The table lists 8 crystals that contain arsenic with their bulk modulus and band gap. We calculated these values with LDA, using VASP.

| crystal | structure | bulk modulus (GPa) | band gap (eV) |
|---|---|---|---|
| Ga3AsP2 | P3m1 | 84.59 | 1.21 |
| AlGaIn2As4 | Pmm2 | 66.87 | 0.28 |
| Al2AsP | Pmn2_1 | 82.26 | 1.23 |
| BAs | zinc blende | 147.01 | 1.10 |
| InAs | Pa-3 | 59.41 | 0.00 |
| AlGaIn2SbAs3 | Pm | 61.44 | 0.00 |
| GaAs | Pa-3 | 72.50 | 0.00 |
| Al5SbAs3P | R3m | 72.41 | 0.29 |

The 3 crystals that contain indium have a mean band gap of 0.09 eV. The remaining crystals average 0.77 eV. We observe a positive trend between the band gap and the bulk modulus. Exceptions may occur. An exception appears for AlGaIn2As4 and GaAs. Their band gaps are 0.28 eV and 0.00 eV, so the band gap of AlGaIn2As4 is larger. Their bulk moduli are 66.87 GPa and 72.50 GPa, so the bulk modulus of AlGaIn2As4 is lower.